The table below lists 12 crystals of two elements with their formation energy, volume per atom and density. All values were calculated with PBEsol in ABINIT.

```
crystal,structure,formation energy (eV/atom),volume per atom (Å³),density (g/cm³)
TiO2,Pbcn,-3.14,10.169,4.3
Ta2O5,Pmmn,-2.91,13.686,7.7
SiO2,I4_1/amd,-2.74,8.595,3.9
Li2O,antifluorite,-1.87,8.055,2.1
LaSb,rock salt,-1.26,33.558,6.4
TcO2,I4_1/amd,-1.25,12.123,5.9
VRe,CsCl type,-0.36,13.578,14.5
ZrZn2,cubic Laves,-0.32,16.051,7.7
MoC,NiAs type,-0.07,10.271,8.7
SnSb,rock salt,-0.04,28.240,7.1
TaNb,CsCl type,0.00,17.621,12.9
Nb2Ag,Fmmm,0.07,17.106,9.5
```

In most cases, the crystal with the higher formation energy also has the higher density. An exception: TcO2 has a formation energy of −1.25 eV/atom and Ta2O5 one of −2.91 eV/atom, so the formation energy of TcO2 is higher. Even so, the density of TcO2 (5.9 g/cm³) is lower than that of Ta2O5 (7.7 g/cm³).